For 8 crystals that contain indium, I calculated the minimum direct gaps with B3LYP, using VASP. The values are collected below. The crystal structures had been relaxed with PBEsol before these calculations. The mean atomic mass is not a result of the calculations. It follows directly from the formula.

| crystal | mean atomic mass (u) | minimum direct gap (eV) |
|---|---|---|
| Sc2AlInN4 (P2/m) | 36.0 | 3.16 |
| Y2Sc3InN6 (P3m1) | 42.6 | 2.65 |
| ScGaInN3 (P3m1) | 45.3 | 3.37 |
| YScInN3 (P3m1) | 48.5 | 3.63 |
| ScGaIn2N4 (P3m1) | 50.0 | 2.41 |
| GaIn3N4 (P-4m2) | 58.8 | 1.31 |
| AlGaInAs3 (P3m1) | 72.7 | 1.31 |
| InSb (zinc blende) | 118.3 | 0.68 |

The minimum direct gap ranges from 0.68 eV for InSb to 3.63 eV for YScInN3. The mean atomic mass and the minimum direct gap broadly move in opposite directions. Crystals with a higher mean atomic mass mostly have a smaller minimum direct gap.

One departure from the trend: YScInN3 has a higher mean atomic mass than Sc2AlInN4 (48.5 u versus 36.0 u), while its minimum direct gap is larger (3.63 eV versus 3.16 eV). Averaged over the 5 crystals that contain scandium, the minimum direct gap is 3.04 eV. For the rest of the table the mean is 1.10 eV.